Films that contain barium: mean nearest-neighbour distance and minimum direct gap

Calculated data: mean nearest-neighbour distance and minimum direct gap of 7 films that contain barium. Method: r2SCAN+D3(BJ). Program: unnamed code.

```
crystal        crystal structure    film  mean nearest-neighbour distance (Å)  minimum direct gap (eV)
BaCdPF(100)               P4/nmm   8.7 Å                               2.5626                     1.43
Ba3MoO6(010)                C2/m   6.0 Å                               2.1088                     2.94
BaBiClO2(100)               Cmcm   8.7 Å                               2.4205                     2.13
BaAgBi(11-20)           P6_3/mmc   9.8 Å                               3.0133                     0.56
Ba2HfSe4(100)             I4/mmm  12.8 Å                               2.7711                     1.25
BaTiS4(001)                 C2/c  11.1 Å                               2.3137                     1.65
BaSe2(010)                  C2/c   4.8 Å                               2.6492                     1.71
```

There is a tendency here. Crystals with a larger mean nearest-neighbour distance usually have a smaller minimum direct gap. Compare BaBiClO2(100) with BaTiS4(001). BaBiClO2(100) has the larger mean nearest-neighbour distance (2.4205 Å against 2.3137 Å), but its minimum direct gap is larger (2.13 eV against 1.65 eV).